## The defect formation energy and density of states near the Fermi level of point defects in crystals that contain hafnium as calculated

This table holds calculated defect formation energy and density of states near the Fermi level for 14 point defects in crystals that contain hafnium. I ran the calculations in GPAW at the PBEsol level.

```
crystal     crystal structure                                                     defect  defect formation energy (eV)  DOS within 0.4 eV of the Fermi level (states/eV per atom)
MgHfB4                   Pmmm                           H interstitial, cell of 25 atoms                           0.9                                                       0.19
Hf2TiC3                 P-3m1                           C interstitial, cell of 25 atoms                           2.8                                                       0.20
ZrHfN2               I4_1/amd                               Zr vacancy, cell of 31 atoms                           3.1                                                       0.26
ZrHf3C4                  Cmmm                               Zr vacancy, cell of 31 atoms                           9.6                                                       0.27
Hf5NbAl2C4               P3m1                           C interstitial, cell of 37 atoms                           0.7                                                       0.28
HfTa2NbC4                P2/m  C vacancy (next to 1 Hf, 2 Nb and 3 Ta), cell of 31 atoms                           0.4                                                       0.29
ZrHf4N5                  C2/m                           H interstitial, cell of 31 atoms                           1.3                                                       0.29
Zr4HfN5                  I4/m        N vacancy (next to 1 Hf and 5 Zr), cell of 29 atoms                           3.4                                                       0.34
Hf3TiN4                 Pm-3m                        Ti-on-Hf antisite, cell of 32 atoms                           0.0                                                       0.36
Hf2InC               P6_3/mmc                               In vacancy, cell of 31 atoms                           3.0                                                       0.38
HfWC                     P3m1                                W vacancy, cell of 26 atoms                           4.3                                                       0.50
Hf3Ge2                 P4/mbm                 Hf vacancy (6-fold site), cell of 29 atoms                           2.1                                                       0.64
Hf4Al6AgAu               C2/m       Al vacancy (next to 4 Al and 2 Au), cell of 35 atoms                           2.4                                                       0.74
ScHfFe4                 F-43m                        Sc-on-Fe antisite, cell of 24 atoms                           1.7                                                       0.87
```

Knowing the density of states near the Fermi level of a crystal in this table tells little about its defect formation energy. The density of states near the Fermi level ranges from 0.19 states/eV per atom for the H interstitial in MgHfB4 to 0.87 states/eV per atom for the Sc-on-Fe antisite in ScHfFe4.

All defects are treated as neutral. Their energies refer to exchange of atoms with the pure elements.